We calculate the Debye temperature and elastic constant C12 of 11 crystals of three elements with PET-OMat-S in UPET 0.3.1, and the table below gives the results.

<table>
<tr><th>crystal</th><th>elastic Debye temperature (K)</th><th>C12 (GPa)</th></tr>
<tr><td>TaNbC2 (R-3m)</td><td>584.1</td><td>173.73</td></tr>
<tr><td>TaMoC2 (P-3m1)</td><td>576.1</td><td>119.69</td></tr>
<tr><td>PdAs2O6 (P-31m)</td><td>485.2</td><td>131.22</td></tr>
<tr><td>Nb2Ru3N5 (R-3m)</td><td>420.9</td><td>225.87</td></tr>
<tr><td>Ti3Ru2Mo (P4/mmm)</td><td>405.5</td><td>141.66</td></tr>
<tr><td>LaScO3 (P-6m2)</td><td>363.3</td><td>96.53</td></tr>
<tr><td>TiAl2Ag (I-4m2)</td><td>350.4</td><td>88.98</td></tr>
<tr><td>Ga5BAs6 (P3m1)</td><td>333.8</td><td>39.92</td></tr>
<tr><td>Si4Ge5Pb (R3m)</td><td>302.2</td><td>28.57</td></tr>
<tr><td>Ti3TlN (Pm-3m)</td><td>292.2</td><td>111.91</td></tr>
<tr><td>Zn2TeSe (P3m1)</td><td>230.6</td><td>35.48</td></tr>
</table>

The Debye temperature ranges from 230.6 K for Zn2TeSe to 584.1 K for TaNbC2. In most cases, a higher Debye temperature goes with a higher elastic constant C12.

TaMoC2 and Nb2Ru3N5 go against this tendency. The Debye temperature of TaMoC2 is higher (576.1 K against 420.9 K), yet its elastic constant C12 is lower (119.69 GPa against 225.87 GPa). Likewise, TiAl2Ag shows the higher Debye temperature (350.4 K, compared with 292.2 K for Ti3TlN), while its elastic constant C12 is lower: 88.98 GPa against 111.91 GPa for Ti3TlN.